Using SIESTA 5.4.2 with WC, the lattice parameter a and density were calculated for 12 crystals with the cubic perovskite structure. The table below shows what came out.

\begin{tabular}{lrr}
\hline
crystal & a (Å) & density (g/cm³) \\
\hline
RbSnI3 & 6.188 & 4.1 \\
CsSnBr3 & 5.761 & 4.3 \\
CsSnCl3 & 5.510 & 3.6 \\
BaZrS3 & 4.975 & 4.4 \\
SrHfO3 & 4.100 & 7.6 \\
CaZrO3 & 4.099 & 4.3 \\
BaNbO3 & 4.085 & 6.8 \\
CaHfO3 & 4.068 & 6.6 \\
SrNbO3 & 4.027 & 5.8 \\
CaNbO3 & 3.990 & 4.7 \\
BaTiO3 & 3.981 & 6.1 \\
PbTiO3 & 3.932 & 8.3 \\
\hline
\end{tabular}

The density spans a range from 3.6 g/cm³ for CsSnCl3 up to 8.3 g/cm³ for PbTiO3. These are the lowest and highest values in the table. Comparing any two crystals in the table, the one with the larger lattice parameter a will usually have the lower density. This is a general pattern rather than a rule without exceptions. SrHfO3 does not follow this pattern. Its lattice parameter a of 4.100 Å is larger than the 3.990 Å of CaNbO3, yet its density, 7.6 g/cm³, is higher than that of CaNbO3 (4.7 g/cm³). Consider the series CaNbO3 4.7 g/cm³, SrNbO3 5.8 g/cm³, BaNbO3 6.8 g/cm³. Only one element changes here, each time to the next one down the same group, and the density goes up at each step.